# Point defects in crystals that contain iron: maximum atomic spin moment, change in volume per atom and distance to the site's neighbours

The maximum atomic spin moment, change in volume per atom and distance to the site's neighbours of 8 point defects in crystals that contain iron were calculated with PBE. The program was VASP. The results are in the table.

| crystal | crystal structure | defect | max. spin moment of an atom (μB) | change in volume (%) | mean distance to neighbours (Å) |
|---|---|---|---|---|---|
| LiFeO2 | I4_1/amd | 25% Mg | 3.578 | 5.30 | 2.066 |
| In2FeS4 | spinel | 12.5% Co | 3.279 | -4.14 | 2.366 |
| Fe4Co | R-3m | 14.3% Mn | 2.579 | -0.52 | 2.448 |
| TiFe2 | P6_3/mmc | 4.17% Mo | 1.649 | 1.08 | 2.452 |
| Fe2Co3 | I4/mmm | 10% Zn | 2.720 | 0.25 | 2.495 |
| Fe3Ni2 | P4/mmm | 12.5% Co | 2.645 | 0.04 | 2.508 |
| Fe3CoNi3Pt5 | P2/m | 16.7% Al | 3.139 | 0.11 | 2.671 |
| HfFe2 | cubic Laves | 25% Zr | 1.869 | 0.46 | 2.935 |

The change in volume per atom ranges from -4.14 % for In2FeS4 with 12.5% Co to 5.30 % for LiFeO2 with 25% Mg. In this table, knowing the change in volume per atom does not tell us much about the maximum atomic spin moment.